**Calculated band gaps for crystals of two elements**

The unnamed code was used to calculate the band gaps of 19 crystals of two elements with HISS, and the results were entered in the table. The geometries used here came from an earlier relaxation with r2SCAN+rVV10. The mean atomic mass came from the formula alone and needed no calculation.

```
crystal,structure,band gap (eV),mean atomic mass (u)
NiO2,CdI2 type,3.0,30
CO2,rutile,9.5,15
SeO2,P2_12_12_1,5.5,37
CO2,fluorite,0.0,15
CO2,Cmce,9.5,15
Te2C,Pa-3,1.9,89
PbO,P4/nmm,2.2,112
VTe2,CdI2 type,0.0,102
NiO,rock salt,4.1,37
CS2,Pa-3,4.4,25
CO2,R-3c,9.5,15
CS2,rutile,4.1,25
PbO,P6_3mc,2.7,112
SnO,Pmn2_1,2.4,67
VTe2,Pa-3,2.1,102
Se2C,Pa-3,3.4,57
CO2,P4_2/mnm,9.5,15
MoO3,P2_1/m,3.9,36
PbSe,P4/nmm,0.7,143
```

A mean band gap of 1.3 eV was found for the 3 crystals that contain tellurium, compared with 4.7 eV for the remainder. The table showed a tendency for crystals of higher mean atomic mass to have a smaller band gap. Not every crystal followed this tendency. Se2C, with a mean atomic mass of 57 u, had a higher mean atomic mass than CO2 (fluorite) (15 u), yet its band gap of 3.4 eV was larger than the 0.0 eV of CO2 (fluorite).